## Calculated volume per atom, band gap and density for crystals that contain tin

Using the unnamed code, the volume per atom, band gap and density of the 8 crystals that contain tin collected in this table were computed with PBE+D3(BJ).

| crystal | structure | volume per atom (Å³) | band gap (eV) | density (g/cm³) |
|---|---|---|---|---|
| SnPb3O4 | I4mm | 19.58 | 0.9 | 8.5 |
| HfSnSe4 | P3m1 | 25.28 | 0.4 | 6.7 |
| ZrHfSnSe6 | P312 | 25.02 | 0.0 | 6.4 |
| Hf3Sn3TeSe5S6 | P31m | 24.18 | 0.3 | 6.1 |
| PtSn2Se2S4 | C2/m | 22.09 | 0.2 | 6.0 |
| Sn2TeSe2S | P3m1 | 25.86 | 0.0 | 5.9 |
| ZrSnSe2S2 | P2/m | 23.78 | 0.0 | 5.0 |
| MoSn3S8 | P-6m2 | 20.78 | 0.0 | 4.7 |

Moving to entries with a higher density, one usually finds that the band gap is larger as well. One deviation concerns ZrHfSnSe6 and PtSn2Se2S4, where the density is higher for ZrHfSnSe6 (6.4 g/cm³, compared with 6.0 g/cm³ for PtSn2Se2S4) but the band gap of ZrHfSnSe6 (0.0 eV) is smaller than that of PtSn2Se2S4 (0.2 eV). Averaged over the 5 entries that contain sulfur, the band gap is 0.1 eV, whereas the remaining crystals average 0.4 eV.